Silicon-doped crystals: change in volume per atom and substitution energy

Below are 7 silicon-doped crystals with their change in volume per atom and substitution energy. Each value was computed in UPET 0.3.1 at the PET-OMat-S level.

```
crystal     crystal structure                      defect  change in volume (%)  substitution energy (eV)
AlP                  wurtzite  Si-doped, cell of 36 atoms                  1.05                     2.290
Na4HgP2                  R-3m  Si-doped, cell of 28 atoms                  1.29                     1.906
Lu4P2S3                 P-6m2  Si-doped, cell of 27 atoms                  0.96                     1.587
Al4CuRu                  I422  Si-doped, cell of 24 atoms                 −0.45                     0.304
Al10WMo                  P312  Si-doped, cell of 36 atoms                 −0.41                     0.223
Ge2Sn                    P3m1  Si-doped, cell of 24 atoms                 −0.58                     0.214
Hf3Ru3As2P                P-6  Si-doped, cell of 27 atoms                 −0.61                    −0.880
```

Of all entries, Si-doped Na4HgP2 shows the largest change in volume per atom, 1.29 %. At the other end is Si-doped Hf3Ru3As2P, with −0.61 %. In most cases, where the change in volume per atom is larger, the substitution energy is higher. Not all pairs follow the trend. Si-doped Na4HgP2 has a larger change in volume per atom than Si-doped AlP (1.29 % vs. 1.05 %). Its substitution energy is lower, though: 1.906 eV vs. 2.290 eV. Among the 4 crystals that contain phosphorus, the mean change in volume per atom is 0.67 %. Among the others it is −0.48 %. The defects are neutral. Their energies are for atoms exchanged with the pure elements.